The formation energy and band gap of 11 crystals that contain gallium are given below. These values come from calculations with PBEsol in Quantum ESPRESSO. The mean atomic masses require no calculation. They are taken from the formulas.

```
crystal,structure,formation energy (eV/atom),mean atomic mass (u),band gap (eV)
Ga3InSb4,R3m,-0.097,101.38,0.0
Ga2In4Sb3As3,P3m1,-0.110,99.06,0.0
GaCuSO,P3m1,-0.740,45.33,0.0
AlGaSbN,R3m,-0.319,58.12,0.0
Y4Sc3GaN8,P2/m,-1.670,42.02,0.2
GaCuW2O8,P2,-1.881,52.41,0.6
Ga6InN7,R3m,-0.487,45.09,0.7
Ga5In2P7,R3m,-0.321,56.79,0.9
GaInO3,R3m,-1.804,46.51,1.4
Mg3GaInO6,R3m,-2.307,32.13,2.2
Sr2NbGaO6,Fm-3m,-2.796,43.39,3.4
```

Split the table into two groups. The 5 crystals that contain oxygen have a mean band gap of 1.5 eV. The others have a mean of 0.3 eV. The formation energy and the band gap are roughly opposed here. A higher formation energy generally comes with a smaller band gap. An exception to the trend: Ga5In2P7 has a higher formation energy than Y4Sc3GaN8 (-0.321 eV/atom against -1.670 eV/atom), but a larger band gap (0.9 eV against 0.2 eV).